Calculated volume per atom, shear modulus, Debye temperature and density, crystals of four elements

Below are volume per atom, shear modulus, Debye temperature and density for 12 crystals of four elements. All numbers come from our own SevenNet-0 calculations in SevenNet 0.13.0.

```
crystal              volume per atom (Å³)  shear modulus (GPa)  elastic Debye temperature (K)  density (g/cm³)
TaW2CN2 (Cm)                         10.7                114.5                         416.10           15.271
HfMoCN (I-4m2)                       11.3                 89.9                         425.44           11.025
LaTiAl2O6 (P4/mmm)                   10.2                 89.9                         622.88            5.459
Sr2TiBiO6 (P4/mmm)                   14.5                 68.9                         461.20            6.058
AlInCu2O4 (C2/m)                     12.3                 46.9                         418.73            5.633
Al2Ga4As3P3 (P-4m2)                  22.2                 31.8                         331.64            4.064
LaLuY2O6 (P3m1)                      14.2                 27.3                         277.54            6.858
Ca2WTeO8 (I-4)                       13.7                 20.7                         278.02            5.264
GeSnCO (R3m)                         15.5                 19.5                         246.80            5.875
Li2NbVO6 (Amm2)                      13.8                 17.1                         330.80            3.053
Al2TeSeS (Cc)                        28.3                 13.5                         214.41            3.438
CsNaBeF4 (P6_3)                      18.7                  9.6                         222.17            3.063
```

The Debye temperature is highest for LaTiAl2O6 (622.88 K) and lowest for Al2TeSeS (214.41 K). The shear modulus and the Debye temperature tend to rise together here: a higher shear modulus usually comes with a higher Debye temperature. Not every pair follows the pattern. For TaW2CN2 and Sr2TiBiO6, the shear moduli are 114.5 GPa and 68.9 GPa, so TaW2CN2 has the higher shear modulus, yet the Debye temperatures are 416.10 K and 461.20 K, and the Debye temperature of TaW2CN2 is the lower one.